Each row gives one of 6 crystals of space group I-4 that contain oxygen. The columns hold the effective electron mass, volume per atom, band gap and formation energy, as calculated with PBEsol in VASP 6.6.1.

| crystal | electron mass (mₑ) | volume per atom (Å³) | band gap (eV) | formation energy (eV/atom) |
|---|---|---|---|---|
| BaCaWMoO8 | 2.3 | 14.6 | 3.7 | -2.638 |
| BaSrWMoO8 | 2.3 | 15.4 | 3.9 | -2.665 |
| BaMgWMoO8 | 1.6 | 13.6 | 3.1 | -2.423 |
| CsLaAu4O8 | 1.4 | 14.8 | 1.3 | -1.046 |
| BPO4 | 0.6 | 10.7 | 7.3 | -2.421 |
| ZrSiGePbO8 | 0.3 | 10.6 | 1.4 | -2.247 |

Where the effective electron mass is larger, the formation energy is mostly lower. CsLaAu4O8 and BPO4 do not fit the tendency. The effective electron mass is 1.4 mₑ for CsLaAu4O8 and 0.6 mₑ for BPO4. The formation energy is -1.046 eV/atom for CsLaAu4O8 and -2.421 eV/atom for BPO4, so the formation energy of CsLaAu4O8 is higher.